The table lists the lattice parameter b, formation energy and mean nearest-neighbour distance of 6 crystals of space group P2_1/m, calculated with optB86b-vdW in VASP 6.6.1.

```
crystal   b (Å)  formation energy (eV/atom)  mean nearest-neighbour distance (Å)
Pt2SiGe  3.6689                      -0.560                                 2.46
Pd2SiGe  3.5105                      -0.494                                 2.47
Ni2SiGe  3.3962                      -0.410                                 2.31
TaVS5    4.3866                      -0.714                                 2.19
TaVO5    3.7294                      -2.714                                 1.81
Co2SiGe  3.0514                      -0.372                                 2.30
```

The lattice parameter b and the formation energy largely move in opposite directions. TaVS5 and TaVO5 go against this tendency: TaVS5 has the larger lattice parameter b (4.3866 Å against 3.7294 Å), yet its formation energy is higher (-0.714 eV/atom against -2.714 eV/atom). The lattice parameter b increases steadily along Ni2SiGe 3.3962 Å, Pd2SiGe 3.5105 Å, Pt2SiGe 3.6689 Å, where only one element moves down its group. TaVS5 has the largest lattice parameter b in the table, 4.3866 Å, and Co2SiGe the smallest, 3.0514 Å.